# Band gap, effective electron mass and volume per atom of crystals that contain sodium

The table below lists the band gap, effective electron mass and volume per atom of 8 crystals that contain sodium, all calculated with PBEsol in VASP.

```
crystal     structure  band gap (eV)  electron mass (mₑ)  volume per atom (Å³)
Na9Sb2P          Immm            0.5                0.06                24.196
K3NaMg4Sb4       I4mm            1.2                0.15                30.371
NaYbTe2          R-3m            1.1                0.41                29.843
Na4H3I          Pm-3m            2.8                0.49                22.251
Na3LuF6        P2_1/c            5.5                0.55                13.974
NaH3SeO5           Cc            3.7                0.67                11.580
NaInI2O6           Pc            0.8                1.06                21.482
Na3BSeS2         C2/c            2.3                1.18                21.511
```

By and large, the larger the volume per atom, the smaller the effective electron mass. Na3BSeS2 and Na3LuF6 go against this tendency. Na3BSeS2 has the larger volume per atom (21.511 Å³ against 13.974 Å³), yet its effective electron mass is larger than that of Na3LuF6: 1.18 mₑ compared with 0.55 mₑ. Looking at effective electron mass alone, Na3BSeS2 leads with 1.18 mₑ, and Na9Sb2P trails with 0.06 mₑ.